## Density of states near the Fermi level and Fermi velocity across crystals of two elements

The table lists the density of states near the Fermi level and Fermi velocity of 7 crystals of two elements, calculated with WC in ABINIT. The calculations start from structures already relaxed with r2SCAN. Unlike the other columns, the mean atomic mass follows directly from the formula.

```
crystal	mean atomic mass (u)	DOS within 0.2 eV of the Fermi level (states/eV per atom)	mean Fermi velocity (×10⁵ m/s)
TiAl (CsCl type)	37.4	1.18	2.68
IrRu3 (Pmm2)	123.9	0.82	5.79
AlMo (Cmmm)	61.5	0.57	6.07
ReW3 (Immm)	184.4	0.65	6.16
PtSb (NiAs type)	158.4	0.46	7.90
Al2Ir (antifluorite)	82.1	0.42	8.48
PtSb (rock salt)	158.4	0.48	11.36
```

The Fermi velocity ranges from 2.68 ×10⁵ m/s for TiAl to 11.36 ×10⁵ m/s for PtSb (rock salt). The table shows a tendency for the Fermi velocity to decrease as the density of states near the Fermi level increases. ReW3 breaks the pattern relative to AlMo. Its density of states near the Fermi level is higher (0.65 states/eV per atom against 0.57 states/eV per atom), and still its Fermi velocity is higher (6.16 ×10⁵ m/s against 6.07 ×10⁵ m/s).